For 10 crystals of space group P4/mmm, we calculated the bulk modulus and longitudinal speed of sound with PET-OMat-S, running UPET 0.3.1. Here is what came out. The mean atomic mass is not a calculated result. It follows directly from the formula.

```
crystal,bulk modulus (GPa),longitudinal speed of sound (km/s),mean atomic mass (u)
TiCo6W,209.93,5.951,73.2
Mn2GaCo4Si,202.14,6.458,55.4
Fe9Co5Ni2,169.08,5.513,57.2
Mn2Ni5Pt,167.10,5.269,74.8
PrMnSO2,120.11,5.813,52.0
SrLaPd4Ge4,84.25,4.003,94.3
GaInSbN,70.88,4.077,80.1
La2CuPd,58.22,3.145,111.9
KLaSn2S6,52.62,4.482,60.8
Pb2SeS,51.38,3.320,131.4
```

Where the bulk modulus is higher, the longitudinal speed of sound is usually higher too. A case that breaks the pattern is SrLaPd4Ge4 next to KLaSn2S6. Its bulk modulus is higher, 84.25 GPa compared with 52.62 GPa, and still its longitudinal speed of sound is lower, 4.003 km/s compared with 4.482 km/s. The bulk modulus ranges from 51.38 GPa for Pb2SeS up to 209.93 GPa for TiCo6W.